**Mean nearest-neighbour distance, density and minimum direct gap of crystals that contain strontium**

The table below gives mean nearest-neighbour distance, density and minimum direct gap for 8 crystals that contain strontium, calculated with PBEsol using the unnamed plane-wave code. The mean atomic mass in the table is not a result of the calculations. It follows directly from the formula.

| crystal | mean nearest-neighbour distance (Å) | density (g/cm³) | mean atomic mass (u) | minimum direct gap (eV) |
|---|---|---|---|---|
| Sr3Zr2O7 (I4/mmm) | 2.19 | 5.234 | 46 | 3.337 |
| Sr2ZrTiO6 (P4mm) | 2.09 | 5.226 | 41 | 2.324 |
| Sr3SiS (P3m1) | 3.02 | 3.233 | 65 | 0.599 |
| SrTiAl2O6 (P4/mmm) | 1.96 | 4.847 | 29 | 0.897 |
| SrTiAl2O6 (I-42m) | 1.96 | 4.821 | 29 | 1.705 |
| Sr2ZrTiO6 (P4/mcc) | 2.10 | 5.346 | 41 | 2.679 |
| SrCaTiPbO6 (I-4) | 2.08 | 6.231 | 48 | 1.817 |
| SrBiClO2 (Cmcm) | 2.46 | 6.186 | 73 | 3.475 |

Across the table, a higher density tends to go with a larger minimum direct gap. Compare SrCaTiPbO6 with Sr3Zr2O7. Although SrCaTiPbO6 has the higher density (6.231 g/cm³, against 5.234 g/cm³), its minimum direct gap of 1.817 eV is smaller than the 3.337 eV of Sr3Zr2O7. With densities of 6.231 g/cm³ and 6.186 g/cm³, SrCaTiPbO6 and SrBiClO2 are nearly alike in this respect. Their minimum direct gaps, however, are 1.817 eV and 3.475 eV. The highest density here is that of SrCaTiPbO6, 6.231 g/cm³, and the lowest is that of Sr3SiS, 3.233 g/cm³.